### Crystals of space group Cmcm that contain oxygen: band gap on the k-point mesh and formation energy

Calculated values of band gap on the k-point mesh and formation energy for 9 crystals of space group Cmcm that contain oxygen follow. Method: PBE+U, program: VASP. A gap below 0.1 eV counts as zero. Unlike the other columns, mean atomic mass follows directly from the formula. The calculations leave open whether all of these crystals can be made. A few exist only on paper.

```
crystal	gap on the k-point mesh (eV)	formation energy (eV/atom)	mean atomic mass (u)
KVFeO4	3.11	-2.12	30
Er3Ni2O7	0.00	-2.85	61
BaCo2Ge2O7	2.23	-2.13	43
CsK2Fe2O4	0.99	-1.57	43
Na3MnPdO4	1.34	-1.59	33
NbMn2SbO6	2.08	-2.30	42
NaMnGeO4	0.00	-2.03	31
Hf2NiO5	4.20	-3.27	62
BaLa2Co2O7	0.86	-2.71	54
```

Of all entries, CsK2Fe2O4 reaches the highest formation energy (-1.57 eV/atom), while Hf2NiO5 has the lowest (-3.27 eV/atom). The mean atomic mass and the formation energy tend to move in opposite directions across the table. Counterexample: CsK2Fe2O4, mean atomic mass 43 u, formation energy -1.57 eV/atom, against KVFeO4, mean atomic mass 30 u, formation energy -2.12 eV/atom. The mean atomic mass is higher for CsK2Fe2O4, the formation energy higher.